Below we give the net spin moment per atom and band gap for 6 crystals of space group R-3c, as calculated with LDA in CP2K. The geometries stem from an earlier relaxation at the PBEsol level. Unlike the other columns, the mean atomic mass is not a calculated result. It follows from the formula alone.

\begin{tabular}{lrrr}
\hline
crystal & net moment per atom (μB) & band gap (eV) & mean atomic mass (u) \\
\hline
MnCO3 & 1.0 & 1.76 & 23 \\
CrF3 & 0.8 & 0.93 & 27 \\
VF3 & 0.5 & 0.00 & 27 \\
V2O3 & 0.4 & 0.00 & 30 \\
Cr2O3 & 0.0 & 1.32 & 30 \\
YNiO3 & 0.0 & 0.00 & 39 \\
\hline
\end{tabular}

The net spin moment per atom and the mean atomic mass run in opposite directions: where the net spin moment per atom is larger, the mean atomic mass is usually lower.